The table lists the elastic constant C33, density, elastic constant C44 and bulk modulus of 6 crystals that contain lead. The values were calculated with LDA in SIESTA.

| crystal | structure | C33 (GPa) | density (g/cm³) | C44 (GPa) | bulk modulus (GPa) |
|---|---|---|---|---|---|
| Si7Pb | I-42m | 131 | 3.85 | 62.40 | 81 |
| CaPbSe2 | R-3m | 91 | 6.34 | 49.20 | 58 |
| Ti3Pb2S2 | R-3m | 119 | 7.45 | 28.60 | 77 |
| BaPb2P2 | P-3m1 | 53 | 7.05 | 25.18 | 43 |
| GeSnPb2 | P-4m2 | 57 | 7.32 | 22.05 | 42 |
| PbO | P4/nmm | 21 | 9.67 | 17.72 | 33 |

The table shows a tendency. The higher the density, the lower the elastic constant C44, in most cases. Ti3Pb2S2 goes against this tendency when set beside BaPb2P2. Its density is higher (7.45 g/cm³ against 7.05 g/cm³). Its elastic constant C44 is higher (28.60 GPa against 25.18 GPa).